Change in volume per atom and substitution energy: calculated values for phosphorus-doped crystals that contain arsenic

For 12 phosphorus-doped crystals that contain arsenic, the change in volume per atom and substitution energy were calculated with PET-MAD-S 1.6 in UPET. The results are listed in the table below.

```
crystal      crystal structure                                                               defect  change in volume (%)  substitution energy (eV)
Li2Mg3As2S              P4/mmm                                            P-doped, cell of 32 atoms                 0.813                      2.13
GaInSbAs                   R3m  P-doped, +1.5% biaxial strain in the (0001) plane, cell of 28 atoms                -0.318                      0.23
AlAs                  wurtzite                                            P-doped, cell of 48 atoms                -0.448                     -0.21
Sr3Ge2As4               P2_1/c                                            P-doped, cell of 36 atoms                -0.473                      0.02
Al2Ga3As5                  R3m                                            P-doped, cell of 40 atoms                -0.563                     -0.11
SnAs                 rock salt                                            P-doped, cell of 32 atoms                -0.636                      0.14
GaIn3As4                   R3m                                            P-doped, cell of 32 atoms                -0.667                     -0.05
ZnSiBiAs                   R3m                                            P-doped, cell of 28 atoms                -0.767                     -0.12
Ga4As3N                  P-43m                                            P-doped, cell of 32 atoms                -0.780                     -0.25
NiPtAs4                 P2_1/c                                            P-doped, cell of 24 atoms                -0.815                     -0.05
Ca4In4SbAs3                R3m                                            P-doped, cell of 48 atoms                -1.265                     -0.30
Ga3Sb2As                  P3m1                                            P-doped, cell of 24 atoms                -3.029                     -0.37
```

Of the crystals listed, P-doped Li2Mg3As2S has the highest substitution energy, 2.13 eV, and P-doped Ga3Sb2As has the lowest, -0.37 eV. In most of the table, where the change in volume per atom is larger, the substitution energy is higher as well. P-doped AlAs and P-doped GaIn3As4 run against this tendency. Although the change in volume per atom of P-doped AlAs is larger, -0.448 % as against -0.667 %, its substitution energy (-0.21 eV) is lower than that of P-doped GaIn3As4 (-0.05 eV).